The table below gives the Poisson's ratio, Debye temperature and longitudinal speed of sound for 14 crystals of space group P-3m1. All numbers come from PET-OMAD-S calculations run in UPET.

```
crystal   Poisson's ratio  elastic Debye temperature (K)  longitudinal speed of sound (km/s)
ScIn2N3              0.26                         536.95                               6.552
Cs2RbCl3             0.27                         167.79                               2.858
TaNb2C3              0.29                         556.04                               6.804
Ir3Si2               0.33                         350.08                               4.972
InAu2Sn              0.38                         166.80                               3.125
ZrCu2Bi2             0.31                         162.89                               2.646
Al2SbAs              0.33                         285.46                               4.612
Al2Ru3Si             0.29                         517.08                               6.645
Ti4W5                0.41                         219.49                               4.203
Cs2BrCl              0.31                         118.69                               2.376
Sc2AlNi3             0.34                         383.88                               5.635
Sc3C2I               0.20                         504.92                               6.355
Ba3Zn2Cd             0.24                         166.16                               2.779
CaAl2Si2             0.25                         460.44                               6.619
```

Of all crystals in the table, TaNb2C3 has the highest longitudinal speed of sound, at 6.804 km/s. Cs2BrCl has the lowest longitudinal speed of sound, at 2.376 km/s. Most crystals with a higher longitudinal speed of sound also show a higher Debye temperature. This does not have to hold for every pair. Comparing InAu2Sn and Cs2RbCl3 shows an exception. The longitudinal speed of sound is higher for InAu2Sn (3.125 km/s) than for Cs2RbCl3 (2.858 km/s). The Debye temperature, however, is lower for InAu2Sn (166.80 K) than for Cs2RbCl3 (167.79 K). Of the crystals in the table, 3 contain scandium. Their mean longitudinal speed of sound is 6.181 km/s. The mean longitudinal speed of sound of all others is 4.331 km/s.